Table of bulk modulus, maximum zone-centre phonon frequency without LO shift, formation energy and minimum optical phonon frequency for crystals of space group P-4m2 that contain sulfur

The table lists 20 crystals of space group P-4m2 that contain sulfur together with their bulk modulus, maximum zone-centre phonon frequency without LO shift, formation energy and minimum optical phonon frequency, as calculated with PBEsol in VASP.

| crystal | bulk modulus (GPa) | max. phonon at Γ, no LO shift (cm⁻¹) | formation energy (eV/atom) | min. optical phonon at Γ (cm⁻¹) |
|---|---|---|---|---|
| ZnBeS2 | 87.9 | 565.7 | -0.9280 | 142.38 |
| Zr2SiGeS2 | 137.4 | 324.7 | -1.3032 | 129.53 |
| MgZnS2 | 67.6 | 348.8 | -1.1034 | 97.55 |
| Mg2SeS | 53.0 | 325.7 | -1.3067 | 96.65 |
| Zn2SeS | 71.4 | 286.2 | -0.7306 | 69.76 |
| Ga3CuP2S2 | 84.8 | 382.8 | -0.4965 | 68.89 |
| Al3CuAs2S2 | 80.0 | 431.4 | -0.5999 | 65.61 |
| MgHgS2 | 58.7 | 346.9 | -0.7881 | 52.91 |
| Cd2SeS | 56.9 | 251.4 | -0.5833 | 48.24 |
| CsKMgS2 | 29.6 | 272.0 | -0.8521 | 42.13 |
| ZnHgS2 | 69.0 | 298.5 | -0.4770 | 39.90 |
| Cd2TeS | 50.1 | 236.5 | -0.4612 | 39.27 |
| Mg3HgS4 | 58.6 | 383.1 | -1.0985 | 38.25 |
| CdHgS2 | 60.9 | 279.0 | -0.3941 | 34.00 |
| Cd4TeS3 | 55.6 | 272.1 | -0.5340 | 31.95 |
| Cd3HgS4 | 61.5 | 286.2 | -0.5060 | 30.28 |
| ZnCd2HgS4 | 64.9 | 298.3 | -0.5408 | 26.70 |
| Hg2SeS | 55.5 | 226.6 | -0.1829 | 18.93 |
| Hg4Se3S | 53.4 | 229.9 | -0.1895 | 17.80 |
| Hg4TeS3 | 54.4 | 252.8 | -0.1467 | 13.77 |

The formation energy is highest for Hg4TeS3 and lowest for Mg2SeS, with values of -0.1467 eV/atom and -1.3067 eV/atom. On the whole, the formation energy goes down as the minimum optical phonon frequency goes up, although some crystals may not fit the trend. A case that breaks the pattern is Ga3CuP2S2 next to Mg3HgS4. Its minimum optical phonon frequency is higher, 68.89 cm⁻¹ compared with 38.25 cm⁻¹, and still its formation energy is higher, -0.4965 eV/atom compared with -1.0985 eV/atom. The formation energy grows steadily along Zn2SeS -0.7306 eV/atom, Cd2SeS -0.5833 eV/atom, Hg2SeS -0.1829 eV/atom, where only one element moves down its group.